Computed density, maximum zone-centre phonon frequency without LO shift and volume per atom for crystals of space group P2

Calculated values, MACE-MPA-0 in MACE: density, maximum zone-centre phonon frequency without LO shift and volume per atom for 10 crystals of space group P2, one row per crystal.

```
crystal,density (g/cm³),"max. phonon at Γ, no LO shift (cm⁻¹)",volume per atom (Å³)
NbSiO4,2.81,1013.1,18.25
SiSnSe4,4.30,359.4,29.81
HfTi3Si6Ge2,5.83,336.7,15.11
Zr2TiMoSi8,5.07,351.4,15.03
Zr2TiVSi8,4.70,364.1,14.89
HfTaMoSi6,7.84,373.7,14.68
GaSiGeO6,2.95,981.8,16.65
Hf3SiGe2O12,4.31,961.5,19.28
LuTa2AlO8,8.29,799.4,11.55
LuYTa2O8,8.28,783.4,12.59
```

- On the whole the density falls as the volume per atom rises, with some exceptions.
- I note SiSnSe4 as an exception. Against NbSiO4, it has the larger volume per atom (29.81 Å³ against 18.25 Å³), while its density is higher (4.30 g/cm³ against 2.81 g/cm³).
- SiSnSe4 is the denser of the two even though its volume per atom is larger. The reason is that its atoms are heavier on average, 77.11 u against 30.83 u for NbSiO4.
- Similar volume per atom, different density: Zr2TiVSi8 has 14.89 Å³ and 4.70 g/cm³, HfTaMoSi6 has 14.68 Å³ and 7.84 g/cm³.